### Calculated bulk modulus, volume per atom and Young's modulus for crystals of space group R-3m that contain palladium

This data set lists the bulk modulus, volume per atom and Young's modulus of 7 crystals of space group R-3m that contain palladium, all calculated with PET-MAD-S 1.6 in UPET.

| crystal | bulk modulus (GPa) | volume per atom (Å³) | Young's modulus (GPa) |
|---|---|---|---|
| PdPt4 | 205.0 | 15.309 | 91 |
| MgPd | 86.0 | 16.318 | 65 |
| ZnAl4Pd | 95.1 | 17.289 | 131 |
| AlPd3Pb2 | 105.0 | 18.917 | 62 |
| GaPd3Pb2 | 100.5 | 18.942 | 59 |
| Pd3Pb2As | 102.4 | 19.395 | 42 |
| K4PdPt | 16.7 | 36.641 | 19 |

As a general tendency, the volume per atom is smaller where the Young's modulus is higher. Compare ZnAl4Pd with PdPt4. Although ZnAl4Pd has the higher Young's modulus (131 GPa, against 91 GPa for PdPt4), its volume per atom of 17.289 Å³ is larger than the 15.309 Å³ of PdPt4. Of all crystals in the table, K4PdPt has the largest volume per atom (36.641 Å³) and PdPt4 the smallest (15.309 Å³).